### Density of states near the Fermi level and density of crystals that contain zinc

Here you will find 11 crystals that contain zinc, each with its density of states near the Fermi level and density as calculated in VASP 6.6.1 at the rev-vdW-DF2 level.

\begin{tabular}{lrrr}
\hline
crystal & structure & DOS within 0.2 eV of the Fermi level (states/eV per atom) & density (g/cm³) \\
\hline
Zn4Se3S & Pmm2 & 0.16 & 5.3 \\
Sc2ZnGa & P4/mmm & 0.71 & 5.1 \\
LaZn3 & Cu3Au type & 0.99 & 6.3 \\
Mg2Zn2Te2SeS & P4mm & 0.13 & 5.1 \\
TiZnNi2 & Heusler & 0.78 & 7.7 \\
TiZn3 & Fm-3m & 0.50 & 6.9 \\
Zn2TeSe & C2/m & 0.28 & 5.9 \\
ZnSnSe2 & Imma & 0.27 & 5.3 \\
ZnCdO2 & P4/nmm & 0.18 & 6.1 \\
ZnAl2GeO6 & P-6m2 & 0.08 & 4.5 \\
YZn2 & cubic Laves & 0.73 & 6.5 \\
\hline
\end{tabular}

The highest density of states near the Fermi level belongs to LaZn3, and the lowest to ZnAl2GeO6. The density of states near the Fermi level mostly rises along with the density. It does not hold for ZnCdO2 and Sc2ZnGa. Here the crystal with the higher density, ZnCdO2 (6.1 g/cm³ against 5.1 g/cm³), is also the one whose density of states near the Fermi level is lower (0.18 states/eV per atom against 0.71 states/eV per atom). The same break in the trend shows up for TiZn3 and LaZn3. Although TiZn3 has the higher density of the two (6.9 g/cm³ versus 6.3 g/cm³), its density of states near the Fermi level (0.50 states/eV per atom) is lower than that of LaZn3 (0.99 states/eV per atom).